Computed values of band gaps for crystals that contain magnesium

The following table holds calculated band gaps for 14 crystals that contain magnesium. The calculations used LDA and were run in the unnamed plane-wave code. The column of mean atomic mass follows from the chemical formula and was not calculated.

\begin{tabular}{lrrr}
\hline
crystal & structure & mean atomic mass (u) & band gap (eV) \\
\hline
MgB2 & P6/mmm & 15 & 0.00 \\
MgS & CsCl type & 28 & 0.00 \\
Sr2MgAl3 & P6\_3/mmc & 47 & 0.00 \\
MgTe & rock salt & 76 & 0.39 \\
MgTe & P6\_3/mmc & 76 & 0.77 \\
Mg2NbN3 & C2/m & 31 & 0.80 \\
Mg2NbN3 & Cmcm & 31 & 1.61 \\
Mg2FeH6 & Fm-3m & 12 & 1.79 \\
MgSe & F-43m & 52 & 2.55 \\
MgO & CsCl type & 20 & 2.84 \\
MgS & wurtzite & 28 & 3.35 \\
MgO & P6\_3mc & 20 & 3.54 \\
MgO & P3m1 & 20 & 3.66 \\
MgCl2 & R-3m & 32 & 5.36 \\
\hline
\end{tabular}

The 3 crystals that contain oxygen have a mean band gap of 3.35 eV, the others one of 1.51 eV. Between band gap and mean atomic mass, the values in the table reveal no clear connection.